### Results for crystals of three elements: formation energy and Young's modulus

Using UPET with PET-MAD-S 1.6, we obtained the formation energy and Young's modulus of 15 crystals of three elements, listed in the table below. The mean atomic mass is not a result of the calculations. It follows directly from the formula.

| crystal | mean atomic mass (u) | formation energy (eV/atom) | Young's modulus (GPa) |
|---|---|---|---|
| Ag4AsCl (R-3m) | 90.3 | -0.010 | 20 |
| Zn3Cd5Te8 (Cm) | 111.2 | -0.576 | 43 |
| ZnCd3Se4 (Cm) | 89.8 | -0.777 | 47 |
| InAlSb2 (P-4m2) | 96.3 | -0.239 | 58 |
| Mg6SbAs3 (Cm) | 49.2 | -0.681 | 60 |
| SrHfBr2 (P-3m1) | 106.5 | -0.806 | 68 |
| Zn6Se5S (P3m1) | 68.3 | -0.886 | 77 |
| AlCu2Ag (P-3m1) | 65.5 | -0.002 | 126 |
| Zr2Si3C5 (R3m) | 32.7 | -0.089 | 170 |
| ScZr3Si4 (Imm2) | 53.9 | -0.961 | 196 |
| TiTaAl6 (Cmmm) | 48.8 | -0.408 | 228 |
| Nb2WGe6 (C222) | 89.5 | -0.165 | 272 |
| Zr8CN7 (C2/m) | 52.5 | -1.886 | 344 |
| TiNbN2 (C2/m) | 42.2 | -1.586 | 349 |
| HfTiN2 (P-3m1) | 63.6 | -1.928 | 357 |

In most pairs of crystals, the one with the higher Young's modulus has the lower mean atomic mass. Nb2WGe6 and Mg6SbAs3 go against this tendency. Nb2WGe6 has the higher Young's modulus (272 GPa against 60 GPa), yet its mean atomic mass, 89.5 u, is higher than that of Mg6SbAs3, 49.2 u.